Crystals of space group Pm: computed maximum zone-centre phonon frequency without LO shift, static permittivity and electronic permittivity

This entry collects maximum zone-centre phonon frequency without LO shift, static permittivity and electronic permittivity of 11 crystals of space group Pm, each obtained with PBEsol in the unnamed plane-wave code.

```
crystal,"max. phonon at Γ, no LO shift (cm⁻¹)",static relative permittivity,electronic relative permittivity
Mg4Te3Se,282.2,8,5.463
MgZnCd2S4,334.0,9,5.567
Ca4ClF7,414.8,9,2.431
GaAl3N4,724.9,9,4.861
Al5Ga3N8,785.3,9,5.016
Al2GaInN4,719.3,10,5.651
ScAl2GaN4,712.8,11,5.577
Ga7BN8,784.6,11,5.870
Sc3Al5N8,758.2,11,5.568
ZrTi3O8,985.8,13,4.028
ZrSi7C8,878.6,14,9.094
```

As a rule, though not strictly, static permittivities and maximum zone-centre phonon frequencies without LO shift rise together in this table. ScAl2GaN4 and Al5Ga3N8 go against this tendency: ScAl2GaN4 has the higher static permittivity (11 against 9), yet its maximum zone-centre phonon frequency without LO shift is lower (712.8 cm⁻¹ against 785.3 cm⁻¹). The maximum zone-centre phonon frequency without LO shift ranges from 282.2 cm⁻¹ for Mg4Te3Se to 985.8 cm⁻¹ for ZrTi3O8.